The table below gives the volume per atom and density of 13 crystals that contain tantalum, calculated with PBEsol in the unnamed plane-wave code. The mean atomic mass is simply derived from the formula and is not a calculated result.

| crystal | volume per atom (Å³) | mean atomic mass (u) | density (g/cm³) |
|---|---|---|---|
| Ta4W3 (R-3m) | 17.22 | 182.19 | 17.6 |
| TaAlW (P-6m2) | 16.52 | 130.59 | 13.1 |
| TaAs (P-62m) | 19.54 | 127.94 | 10.9 |
| Ta4Co6CuRu (Cm) | 12.73 | 103.50 | 13.5 |
| TaWC2 (P-6m2) | 10.76 | 97.20 | 15.0 |
| Hf3Ta3BC5 (Cm) | 11.69 | 95.77 | 13.6 |
| Hf6TaWC8 (I4/mmm) | 11.74 | 95.74 | 13.5 |
| Ta7NbN8 (P-6m2) | 10.44 | 91.98 | 14.6 |
| TiTa2NbN4 (P3m1) | 10.17 | 69.84 | 11.4 |
| ZrTa2Nb3N6 (Amm2) | 10.63 | 67.99 | 10.6 |
| Ti2Ta3NbN6 (P-6m2) | 10.08 | 67.96 | 11.2 |
| Ta3Nb4VN8 (Cm) | 10.39 | 67.34 | 10.8 |
| Sc3Ta2N3O4 (I-4m2) | 12.24 | 50.23 | 6.8 |

Crystals with a higher mean atomic mass tend, on the whole, to have a larger volume per atom as well. An exception can be seen in Ta7NbN8, whose mean atomic mass (91.98 u) is higher than that of Sc3Ta2N3O4 (50.23 u), while its volume per atom (10.44 Å³) is smaller than that of Sc3Ta2N3O4 (12.24 Å³). The volume per atom ranges from 10.08 Å³ for Ti2Ta3NbN6 to 19.54 Å³ for TaAs. Averaged over the 5 crystals that contain niobium, the volume per atom is 10.34 Å³. For the remaining crystals it is 14.05 Å³.